For this exercise we took 7 crystals that contain sulfur and calculated their band gaps with PBEsol+D3(BJ), using GPAW 26.7.0. The results are in the table. As a first step, done beforehand, the crystal structures had been relaxed with PBEsol. We did not calculate the mean atomic mass. It came straight from the formula of each crystal.

| crystal | band gap (eV) | mean atomic mass (u) |
|---|---|---|
| ZnS (zinc blende) | 2.1 | 49 |
| Cu6TeSeS4 (P3m1) | 0.0 | 60 |
| CdZnS2 (P3m1) | 1.3 | 60 |
| CdCu2SnS4 (I-42m) | 0.0 | 61 |
| CdS (NiAs type) | 0.6 | 72 |
| Cd3SnS4 (Cmmm) | 0.0 | 73 |
| Sr4Te3S (Pm-3m) | 1.7 | 96 |

Two crystals with nearly equal mean atomic mass were CdZnS2 and CdCu2SnS4 (60 u and 61 u). Even so, the band gap of CdZnS2 was 1.3 eV and that of CdCu2SnS4 was 0.0 eV. We looked for a trend between the mean atomic mass and the band gap and did not find one in this table. Averaged over the 4 crystals that contain cadmium, the band gap was 0.5 eV. Averaged over the others, it was 1.3 eV.